### Mean nearest-neighbour distance, energy above the bulk, electron affinity and layer spacing for a set of sheets that contain molybdenum

The mean nearest-neighbour distance, energy above the bulk, electron affinity and layer spacing listed here for 8 sheets that contain molybdenum are calculated values. We obtained them with rev-vdW-DF2 in Quantum ESPRESSO.

| crystal | form | mean nearest-neighbour distance (Å) | energy above the bulk (J/m²) | electron affinity (eV) | layer spacing (Å) |
|---|---|---|---|---|---|
| MoTe2 | 2 layers | 2.728 | 0.370 | 4.08 | 7.0877 |
| WMoS4 | 2 layers | 2.412 | 0.385 | 4.40 | 6.1803 |
| MoSe2 | 5 layers | 2.537 | 0.365 | 4.34 | 6.5452 |
| MoO3 | 2 layers | 1.767 | 0.302 | 6.91 | 7.1895 |
| MoBr2O2 | 2 layers | 2.037 | 0.202 | 5.89 | 7.5794 |
| WMoSe4 | 2 layers | 2.538 | 0.368 | 4.07 | 6.5640 |
| Mo2Te3Se | 2 layers | 2.639 | 0.379 | 3.96 | 6.9792 |
| MoS2 | 2 layers | 2.409 | 0.384 | 4.45 | 6.1904 |

Across the table, a higher energy above the bulk tends to go with a smaller layer spacing. MoTe2 and MoSe2 are an example where the tendency fails: the energy above the bulk of MoTe2 is higher (0.370 J/m² against 0.365 J/m²), and still its layer spacing, 7.0877 Å, is larger than the 6.5452 Å found for MoSe2. WMoS4 has the highest energy above the bulk in the table, at 0.385 J/m². The lowest energy above the bulk belongs to MoBr2O2, at 0.202 J/m².